## Sheets that contain tellurium: mean nearest-neighbour distance, layer spacing and energy above the bulk

The mean nearest-neighbour distance, layer spacing and energy above the bulk listed here for 13 sheets that contain tellurium are calculated values (SevenNet-l3i5+D3(BJ), SevenNet 0.13.0).

| crystal | form | mean nearest-neighbour distance (Å) | layer spacing (Å) | energy above the bulk (J/m²) |
|---|---|---|---|---|
| BiSbTe3 | 2 layers | 3.04 | 10.09 | 0.449 |
| MnBi2Te4 | 2 layers | 2.96 | 13.54 | 0.456 |
| Sb2Te2Se | 2 layers | 2.92 | 9.85 | 0.429 |
| Sb4Te3Se3 | 2 layers | 2.91 | 9.76 | 0.429 |
| ScInTe3 | 3 layers | 2.89 | 9.83 | 0.444 |
| InTe | 3 layers | 2.83 | 8.79 | 0.285 |
| ScSbTeSe2 | 2 layers | 2.79 | 9.63 | 0.408 |
| As2Te3 | 2 layers | 2.73 | 6.99 | 0.461 |
| Al2TeSe | 2 layers | 2.56 | 8.69 | 0.235 |
| GaTe | 3 layers | 2.56 | 7.22 | 0.332 |
| PtSnTeSeS2 | 2 layers | 2.54 | 5.81 | 0.453 |
| Sb2Te2O | 2 layers | 2.52 | 5.75 | 0.493 |
| GaGeTe | 2 layers | 2.52 | 11.59 | 0.331 |

Sb2Te2O has the highest energy above the bulk in the table (0.493 J/m²), and Al2TeSe has the lowest energy above the bulk (0.235 J/m²). No pattern connecting energy above the bulk and layer spacing emerges from this table. Close in energy above the bulk (0.456 J/m², 0.453 J/m²), MnBi2Te4 and PtSnTeSeS2 are clearly apart in layer spacing (13.54 Å, 5.81 Å).